The table lists the density of states near the Fermi level, volume per atom and density of 13 crystals of space group P6_3/mmc, all calculated with r2SCAN in GPAW.

```json
[
  {"crystal": "InCo2", "DOS within 0.2 eV of the Fermi level (states/eV per atom)": 0.92, "volume per atom (Å³)": 14.4, "density (g/cm³)": 8.96},
  {"crystal": "Co2Ge", "DOS within 0.2 eV of the Fermi level (states/eV per atom)": 0.87, "volume per atom (Å³)": 11.2, "density (g/cm³)": 9.41},
  {"crystal": "Pt2Ge", "DOS within 0.2 eV of the Fermi level (states/eV per atom)": 0.45, "volume per atom (Å³)": 15.7, "density (g/cm³)": 16.29},
  {"crystal": "TaC", "DOS within 0.2 eV of the Fermi level (states/eV per atom)": 0.41, "volume per atom (Å³)": 13.0, "density (g/cm³)": 12.30},
  {"crystal": "PtB", "DOS within 0.2 eV of the Fermi level (states/eV per atom)": 0.36, "volume per atom (Å³)": 11.3, "density (g/cm³)": 15.16},
  {"crystal": "LuAl3", "DOS within 0.2 eV of the Fermi level (states/eV per atom)": 0.33, "volume per atom (Å³)": 18.4, "density (g/cm³)": 5.78},
  {"crystal": "Ga2InAu2", "DOS within 0.2 eV of the Fermi level (states/eV per atom)": 0.32, "volume per atom (Å³)": 20.2, "density (g/cm³)": 10.66},
  {"crystal": "InBC", "DOS within 0.2 eV of the Fermi level (states/eV per atom)": 0.23, "volume per atom (Å³)": 12.3, "density (g/cm³)": 6.19},
  {"crystal": "AgB", "DOS within 0.2 eV of the Fermi level (states/eV per atom)": 0.22, "volume per atom (Å³)": 12.9, "density (g/cm³)": 7.61},
  {"crystal": "MgAg2Pb", "DOS within 0.2 eV of the Fermi level (states/eV per atom)": 0.21, "volume per atom (Å³)": 22.4, "density (g/cm³)": 8.28},
  {"crystal": "MgTe2", "DOS within 0.2 eV of the Fermi level (states/eV per atom)": 0.14, "volume per atom (Å³)": 32.9, "density (g/cm³)": 4.70},
  {"crystal": "TiC", "DOS within 0.2 eV of the Fermi level (states/eV per atom)": 0.10, "volume per atom (Å³)": 12.1, "density (g/cm³)": 4.12},
  {"crystal": "ZrC", "DOS within 0.2 eV of the Fermi level (states/eV per atom)": 0.08, "volume per atom (Å³)": 15.3, "density (g/cm³)": 5.58}
]
```

No crystal in the table had a density of states near the Fermi level above that of InCo2, which was 0.92 states/eV per atom, or below that of ZrC, which was 0.08 states/eV per atom. The density tended to follow the density of states near the Fermi level. Crystals whose density of states near the Fermi level was higher generally showed a higher density. The tendency did not hold for InCo2 and PtB. InCo2 had a density of states near the Fermi level of 0.92 states/eV per atom and a density of 8.96 g/cm³, while PtB had 0.36 states/eV per atom and 15.16 g/cm³, so the higher density of states near the Fermi level came with the lower density.